Crystals of space group Amm2 compared by minimum direct gap, mean nearest-neighbour distance and effective electron mass

SIESTA 5.4.2 calculations with vdW-DF-cx give the minimum direct gap, mean nearest-neighbour distance and effective electron mass of the 10 crystals of space group Amm2 listed here. Unlike the other columns, the mean atomic mass is fixed by the formula alone.

| crystal | mean atomic mass (u) | minimum direct gap (eV) | mean nearest-neighbour distance (Å) | electron mass (mₑ) |
|---|---|---|---|---|
| AlGaB2N4 | 21.8 | 3.214 | 1.70 | 0.473 |
| ZnSiO3 | 28.3 | 3.145 | 1.72 | 0.390 |
| BaSrTi2O6 | 41.7 | 2.211 | 2.09 | 0.610 |
| AlGa3B2N6 | 28.5 | 2.184 | 1.65 | 0.325 |
| CrMoO6 | 30.5 | 1.989 | 1.69 | 0.853 |
| CrWO6 | 41.5 | 1.775 | 1.72 | 0.499 |
| MgZn2CdO4 | 41.4 | 0.791 | 2.00 | 0.178 |
| HfPN3 | 50.3 | 0.682 | 1.74 | 0.503 |
| ZnCd3Te2Se2 | 102.0 | 0.544 | 2.61 | 0.064 |
| ZnSnO3 | 46.4 | 0.510 | 1.99 | 0.236 |

A larger minimum direct gap tends to go with a lower mean atomic mass. Compared with CrMoO6, BaSrTi2O6 has a larger minimum direct gap, 2.211 eV against 1.989 eV, but a higher mean atomic mass, 41.7 u against 30.5 u. Extremes of minimum direct gap: AlGaB2N4 at 3.214 eV and ZnSnO3 at 0.510 eV.